The maximum atomic spin moments of crystals that contain boron

Calculations with SCAN in VASP 6.6.1 gave the maximum atomic spin moments of 6 crystals that contain boron. These values are collected in the table. The structures used here come from an earlier relaxation with r2SCAN. The mean atomic mass was worked out from the formula. The calculations did not produce it.

```
crystal    structure  mean atomic mass (u)  max. spin moment of an atom (μB)
VBO3            R-3c                 21.95                               1.9
CrBO3           R-3c                 22.16                               2.9
MnB2          P6/mmm                 25.52                               3.1
SrTi2B2O7        R32                 26.41                               0.9
FeCoNi6B4       Amm2                 42.51                               2.8
Fe3B            Pnma                 44.59                               2.7
```

No clear trend links the maximum atomic spin moment to the mean atomic mass in these crystals. For MnB2, the maximum atomic spin moment is 3.1 μB. No other crystal here reaches that. At the other end stands SrTi2B2O7, with 0.9 μB. The mean atomic mass is almost equal for VBO3 (21.95 u) and CrBO3 (22.16 u). The maximum atomic spin moment is not: 1.9 μB for VBO3, 2.9 μB for CrBO3. The crystals that contain oxygen number 3. They have a mean maximum atomic spin moment of 1.9 μB. For the rest it is 2.9 μB.